Aluminium vacancies: outward shift of the neighbours, defect formation energy and maximum shift of a host atom

The table below covers 9 aluminium vacancies. The outward shift of the neighbours, defect formation energy and maximum shift of a host atom in it were calculated with PBE, using VASP.

| crystal | crystal structure | defect | mean outward shift of neighbours (Å) | defect formation energy (eV) | max. shift of a host atom (Å) |
|---|---|---|---|---|---|
| TiAl6W | C2/m | Al vacancy (next to 8 Al, 3 Ti and 1 W), cell of 23 atoms | 0.0 | 2.1 | 0.17 |
| Al3Ag | P4/mmm | Al vacancy (next to 12 Al), −1% biaxial strain in the (001) plane, cell of 31 atoms | 0.0 | 0.8 | 0.04 |
| Al5Mo | P6_322 | Al vacancy (site 3 of 3), cell of 35 atoms | 0.0 | 2.0 | 0.14 |
| Al8AsP7 | R3m | Al vacancy (site 5 of 8), cell of 47 atoms | 0.0 | 5.1 | 0.04 |
| Al4Ni | R-3m | Al vacancy (3-fold site), cell of 34 atoms | 0.0 | 1.5 | 0.05 |
| Al4C3 | R-3m | Al vacancy (1-fold site), cell of 27 atoms | 0.2 | 4.2 | 0.30 |
| Al5GaN6 | Cm | Al vacancy (site 2 of 5), cell of 35 atoms | 0.2 | 9.1 | 0.22 |
| Al2GaInN4 | P222_1 | Al vacancy (site 2 of 2), cell of 31 atoms | 0.2 | 8.8 | 0.24 |
| AlGaIn2N4 | Cm | Al vacancy, cell of 31 atoms | 0.4 | 8.3 | 0.47 |

So outward shift of the neighbours and defect formation energy tend to rise together, and a larger outward shift of the neighbours generally means a higher defect formation energy. Not every crystal fits, though. The Al vacancy in AlGaIn2N4 has an outward shift of the neighbours of 0.4 Å against 0.2 Å for the Al vacancy in Al5GaN6, but its defect formation energy, at 8.3 eV, is lower than the 9.1 eV of the Al vacancy in Al5GaN6. Averaged over the 3 crystals that contain gallium, the defect formation energy is 8.7 eV, while the others come to 2.6 eV. Among these crystals, the Al vacancy in Al5GaN6 has the highest defect formation energy, 9.1 eV, while the Al vacancy in Al3Ag has the lowest, 0.8 eV. All defects here carry no charge. Their energies assume that atoms are exchanged with the pure elements.